Table of band gaps for crystals that contain zinc

For 7 crystals that contain zinc the calculated band gaps are given below. The calculations used PBEsol and were run in CP2K. Structural relaxation was done beforehand with LDA. The mean atomic mass needs no calculation, since it follows from the formula of each crystal. As is usual for PBEsol, the calculated band gaps are likely to be smaller than measured ones.

```
crystal     structure  band gap (eV)  mean atomic mass (u)
ZnHgS2           R-3m          0.000                    83
ZnAl4Pt          I422          0.000                    61
ZnSnO3            R-3          1.417                    46
Ba2ZnMoO6       Fm-3m          2.187                    53
BaSrZnMoO6      F-43m          2.082                    48
BaVZnO4          I4mm          0.000                    45
Sr2ZnMoO6       Fm-3m          1.939                    43
```

Sorting by band gap does not bring the mean atomic masses into any recognisable order. The mean band gap is 2.069 eV for the 3 crystals that contain molybdenum and 0.354 eV for the rest.